The table below lists the substitution energy and density of states near the Fermi level of 16 magnesium-doped crystals, all calculated with PBEsol in VASP.

| crystal | crystal structure | defect | substitution energy (eV) | DOS within 0.4 eV of the Fermi level (states/eV per atom) |
|---|---|---|---|---|
| GaIn2SbAs2 | P3m1 | Mg-doped, cell of 24 atoms | -0.436 | 0.1 |
| LiC6 | P6/mmm | Mg-doped, −3% biaxial strain in the (0001) plane, cell of 42 atoms | 2.141 | 0.2 |
| SiGe2C | P3m1 | Mg-doped, cell of 36 atoms | 0.701 | 0.2 |
| ZrTiC2 | R-3m | Mg-doped, cell of 28 atoms | 4.608 | 0.3 |
| ZnCu | R-3m | Mg-doped, cell of 32 atoms | 0.193 | 0.3 |
| Zn3Pt3Ge2 | Pm | Mg-doped, cell of 32 atoms | -0.578 | 0.3 |
| GaInTe2 | R-3m | Mg-doped, cell of 28 atoms | -0.937 | 0.4 |
| In | I4/mmm | Mg-doped, cell of 27 atoms | -0.172 | 0.4 |
| Li | hcp | Mg-doped, cell of 48 atoms | -0.119 | 0.5 |
| TiSb2 | I4/mcm | Mg-doped, cell of 24 atoms | 1.437 | 0.5 |
| Si7Ge | R-3m | Mg-doped, cell of 32 atoms | 0.184 | 0.5 |
| Zr5Pb3 | P6_3/mcm | Mg-doped, cell of 32 atoms | 1.397 | 0.7 |
| LaAg2 | Imma | Mg-doped, cell of 24 atoms | 0.196 | 0.8 |
| MnCrAs | P4/nmm | Mg-doped, cell of 24 atoms | 0.063 | 0.8 |
| CoAg | R-3m | Mg-doped, cell of 32 atoms | -0.901 | 1.1 |
| Ta | bcc | Mg-doped, cell of 32 atoms | 1.224 | 1.2 |

I don't see any clear relation between density of states near the Fermi level and substitution energy in this table. The highest substitution energy belongs to Mg-doped ZrTiC2 (4.608 eV), the lowest to Mg-doped GaInTe2 (-0.937 eV).

Defect energies are given for neutral defects, with atoms exchanged with the pure elements.